The table lists the volume per atom and density of 12 crystals of space group Imm2 that contain phosphorus, calculated with MACE-MPA-0 in MACE 0.3.16. Mean atomic masses were determined from the formulas and are not computed results.

```
crystal	mean atomic mass (u)	volume per atom (Å³)	density (g/cm³)
In5P3N2	70	21.7	5.308
GaIn4P5	68	25.5	4.449
AlIn2AsP2	66	25.4	4.285
Al4GaSb3P2	60	25.7	3.901
AlGa4AsP4	50	21.4	3.923
Ga5P3N2	47	16.8	4.637
Al3In2P5	47	22.9	3.375
Al2InP3	44	22.5	3.212
Ga2BP3	41	17.5	3.845
Al3Ga2P5	38	20.8	2.996
Al3AsP2	36	21.5	2.804
Al2GaP3	36	20.8	2.885
```

With 5.308 g/cm³, In5P3N2 shows the highest density of the crystals listed, whereas Al3AsP2 shows the lowest density, 2.804 g/cm³. For the majority of entries, a higher density is accompanied by a higher mean atomic mass.

Ga5P3N2 and Al4GaSb3P2 depart from this tendency. Ga5P3N2 has the higher density (4.637 g/cm³ against 3.901 g/cm³), yet its mean atomic mass (47 u) is lower than that of Al4GaSb3P2 (60 u). Although its atoms are heavier, Al4GaSb3P2 is the less dense of the two, because they take up more room, 25.7 Å³ per atom against 16.8 Å³ for Ga5P3N2. As density is the mean atomic mass divided by the volume per atom, this accounts fully for the difference. Although the density of Al4GaSb3P2 (3.901 g/cm³) is close to that of Ga2BP3 (3.845 g/cm³), the mean atomic mass is 60 u for Al4GaSb3P2 and 41 u for Ga2BP3.

Not all of these crystals are necessarily accessible. Calculations of this kind do not decide the question, and some crystals exist only on paper.